Density, minimum optical phonon frequency and volume per atom calculated for crystals of 5 elements

For 12 crystals of 5 elements, the density, minimum optical phonon frequency and volume per atom were obtained from PET-OMat-S+D3(BJ) calculations in UPET 0.3.1 and are collected in the following table. The values of the mean atomic mass follow from the formula of each crystal and are not computed quantities.

| crystal | structure | density (g/cm³) | min. optical phonon at Γ (cm⁻¹) | volume per atom (Å³) | mean atomic mass (u) |
|---|---|---|---|---|---|
| MnCdCu4Si2Se8 | Pm | 5.33 | 35 | 21.6 | 69 |
| BaSrTiSnO6 | Pmmm | 6.12 | -244 | 13.2 | 49 |
| Sr2CaGa3Si3H3 | R3 | 4.03 | 99 | 17.6 | 43 |
| H3C8NOF2 | P2_1/c | 1.77 | 48 | 10.5 | 11 |
| H2C9S2I2N2 | P-1 | 2.88 | 38 | 15.5 | 27 |
| Al12BiSb2As3P6 | P1 | 3.56 | 37 | 23.0 | 49 |
| NiH12C12N2Cl4 | P-1 | 1.84 | 68 | 11.2 | 12 |
| HfGeSn3Se5S5 | P3m1 | 5.54 | 12 | 23.2 | 77 |
| Ga12BiSb2As3P6 | P1 | 5.09 | 32 | 23.1 | 71 |
| RbLaMgMoO6 | F-43m | 5.82 | -170 | 12.6 | 44 |
| Ga2In2Sb2AsP | Pm | 5.34 | 18 | 27.9 | 90 |
| ZnCdCu4Si2Se8 | Pm | 5.41 | 36 | 21.5 | 70 |

The highest minimum optical phonon frequency in the table is found for Sr2CaGa3Si3H3 (99 cm⁻¹), and the lowest for BaSrTiSnO6 (-244 cm⁻¹). A tendency for the minimum optical phonon frequency to be lower in crystals whose density is higher can be seen in the table. Contrary to this tendency, Sr2CaGa3Si3H3 has a higher density than H3C8NOF2 (4.03 g/cm³ against 1.77 g/cm³), while its minimum optical phonon frequency is higher (99 cm⁻¹ against 48 cm⁻¹). When the crystals are grouped, the 3 that contain oxygen show a mean minimum optical phonon frequency of -122 cm⁻¹, while the remainder show 42 cm⁻¹. As is conventional, imaginary phonon frequencies are reported as negative numbers in the table. A structure for which such a frequency is found is not stable in this form.